Band gap and volume per atom of crystals that contain oxygen

Here are 6 crystals that contain oxygen. Their band gap and volume per atom were calculated with LDA in the unnamed plane-wave code.

```
crystal,structure,band gap (eV),volume per atom (Å³)
SiO2,Im-3m,5.51,19.7
CuO,P4_2/mmc,0.00,10.3
BaTiO3,R3m,2.15,12.3
CuO,Cccm,0.00,10.3
SrO,rock salt,3.12,16.2
PbO2,I4_1/amd,0.00,15.7
```

A larger band gap usually goes with a larger volume per atom. An exception: BaTiO3 has a larger band gap than PbO2 (2.15 eV, 0.00 eV), and still its volume per atom is smaller (12.3 Å³, 15.7 Å³).